# Calculated surface energy and mean nearest-neighbour distance of films with (001) faces

The table below lists the surface energy and mean nearest-neighbour distance of 14 films with (001) faces. All values were calculated with PBEsol in VASP.

```
crystal       crystal structure    film  surface energy (J/m²)  mean nearest-neighbour distance (Å)
AgCl(001)             rock salt   8.2 Å                  0.204                                 2.69
SnSe(001)             rock salt  17.8 Å                  0.209                                 2.80
CdS(001)              rock salt  13.5 Å                  0.386                                 2.67
LiCoAs(001)              P4/nmm  18.2 Å                  0.434                                 2.43
PdSbSe(001)               P2_13   6.3 Å                  0.626                                 2.56
PtSn4(001)                 Ccce   6.4 Å                  0.769                                 2.64
GeC(001)              rock salt   6.5 Å                  0.932                                 2.15
LaGaO3(001)                Pnma   8.3 Å                  1.179                                 2.02
TiO2(001)                  Pbcn  12.2 Å                  1.233                                 1.85
PbO2(001)                rutile   8.5 Å                  1.321                                 2.11
GeO2(001)                rutile   5.8 Å                  1.340                                 1.80
Li2Pt3B(001)             P4_332   8.4 Å                  1.666                                 2.24
LiAlO2(001)            P4_12_12   7.8 Å                  1.713                                 1.76
Al4Co3(001)                C2/m  13.5 Å                  1.865                                 2.36
```

The mean nearest-neighbour distance and the surface energy mostly move in opposite directions. A crystal with a larger mean nearest-neighbour distance usually has a lower surface energy. Comparing Al4Co3(001) with TiO2(001) shows an exception. The mean nearest-neighbour distance of Al4Co3(001) is larger (2.36 Å against 1.85 Å), while its surface energy is higher (1.865 J/m² against 1.233 J/m²).